### The band gap, ionisation energy and electron affinity of films that contain sodium

What follows is a table of 8 films that contain sodium with their band gap, ionisation energy and electron affinity, each value calculated with PBE in SIESTA 5.4.2. I should add that the structures used here had already been relaxed with PBEsol.

```json
[
  {"crystal": "Na3AlP2(001)", "crystal structure": "Ibam", "film": "9.0 Å", "band gap (eV)": 1.09, "ionisation energy (eV)": 3.64, "electron affinity (eV)": 2.55},
  {"crystal": "NaSi2(001)", "crystal structure": "P4_132", "film": "6.4 Å", "band gap (eV)": 0.22, "ionisation energy (eV)": 3.91, "electron affinity (eV)": 3.68},
  {"crystal": "Na3Li3I2Cl4(110)", "crystal structure": "P2/m", "film": "3.5 Å", "band gap (eV)": 4.01, "ionisation energy (eV)": 6.12, "electron affinity (eV)": 2.12},
  {"crystal": "NaLaS2(110)", "crystal structure": "I4_1/amd", "film": "6.1 Å", "band gap (eV)": 1.82, "ionisation energy (eV)": 4.06, "electron affinity (eV)": 2.24},
  {"crystal": "NaLi2Sc3N3Cl3(010)", "crystal structure": "Cm", "film": "15.0 Å", "band gap (eV)": 2.95, "ionisation energy (eV)": 4.73, "electron affinity (eV)": 1.78},
  {"crystal": "NaScZn4N4(100)", "crystal structure": "P2/m", "film": "5.8 Å", "band gap (eV)": 1.15, "ionisation energy (eV)": 3.38, "electron affinity (eV)": 2.23},
  {"crystal": "NaS(11-20)", "crystal structure": "P6_3/mmc", "film": "4.5 Å", "band gap (eV)": 1.85, "ionisation energy (eV)": 3.52, "electron affinity (eV)": 1.66},
  {"crystal": "Na2PbO2(010)", "crystal structure": "P2_12_12_1", "film": "13.5 Å", "band gap (eV)": 2.24, "ionisation energy (eV)": 3.66, "electron affinity (eV)": 1.42}
]
```

No crystal in the table has an electron affinity above that of NaSi2(001), which is 3.68 eV, or below that of Na2PbO2(010), which is 1.42 eV. The electron affinity tends to move opposite to the band gap, in the sense that crystals whose band gap is larger mostly have a smaller electron affinity. Na3Li3I2Cl4(110) and NaS(11-20) go against the trend. With a band gap of 4.01 eV, Na3Li3I2Cl4(110) lies above NaS(11-20) at 1.85 eV, while its electron affinity is larger, at 2.12 eV against 1.66 eV.